This entry collects the density of states near the Fermi level and work function of 8 films with (001) faces that contain aluminium. The values are results of LDA calculations performed with GPAW 26.7.0. All structures used here were first relaxed with PBEsol.

| crystal | crystal structure | film | DOS within 0.2 eV of the Fermi level (states/eV per atom) | work function (eV) |
|---|---|---|---|---|
| MnAlGe(001) | P4/nmm | 17.5 Å | 0.7 | 4.7 |
| Al5Co(001) | – | 13 Å, Al at the surface | 0.5 | 4.3 |
| TiAl2(001) | Cmcm | 9.4 Å | 0.8 | 4.4 |
| Al4Ni3(001) | C2/m | 13.6 Å | 0.5 | 4.6 |
| Al(001) | fcc | 14.1 Å | 0.4 | 4.3 |
| Al4InCo(001) | – | 13 Å, In at the surface | 0.6 | 4.3 |
| Li9Al4(001) | P-1 | 10.3 Å | 0.3 | 3.0 |
| AlNiRu(001) | Cmcm | 9.4 Å | 1.1 | 4.9 |

The values of work function lie between 3.0 eV, found for Li9Al4(001), and 4.9 eV, found for AlNiRu(001). Taken as a whole, the table shows a higher density of states near the Fermi level for crystals whose work function is larger. Compare Al4Ni3(001) and Al4InCo(001): the work function is larger for Al4Ni3(001) (4.6 eV against 4.3 eV), whereas the density of states near the Fermi level of Al4Ni3(001) is lower (0.5 states/eV per atom against 0.6 states/eV per atom). This does not follow the tendency.